Each row of the table below is one of 7 films that contain sulfur. The columns give the surface energy and mean nearest-neighbour distance, which we calculated with PET-MAD-S 1.6 in UPET 0.3.1.

| crystal | crystal structure | film | surface energy (J/m²) | mean nearest-neighbour distance (Å) |
|---|---|---|---|---|
| ZnGa2S4(101) | I-42m | 9.3 Å | 0.6 | 2.22 |
| ZnS(11-20) | wurtzite | 3.8 Å | 0.4 | 2.25 |
| TiVS2(010) | Pmc2_1 | 5.8 Å | 1.7 | 2.32 |
| Zn2TeS(11-20) | R3m | 4.0 Å | 0.3 | 2.34 |
| ReTeS(001) | F-43m | 5.0 Å | 0.6 | 2.43 |
| Cd3Se2S(11-20) | P-3m1 | 7.9 Å | 0.6 | 2.57 |
| Pb5SeS4(11-20) | R-3m | 6.4 Å | 0.6 | 2.72 |

Of all the crystals, Pb5SeS4(11-20) had the largest mean nearest-neighbour distance (2.72 Å), while ZnGa2S4(101) had the smallest (2.22 Å). In this set of crystals, the surface energy told us little about the mean nearest-neighbour distance. We saw no clear pattern between them.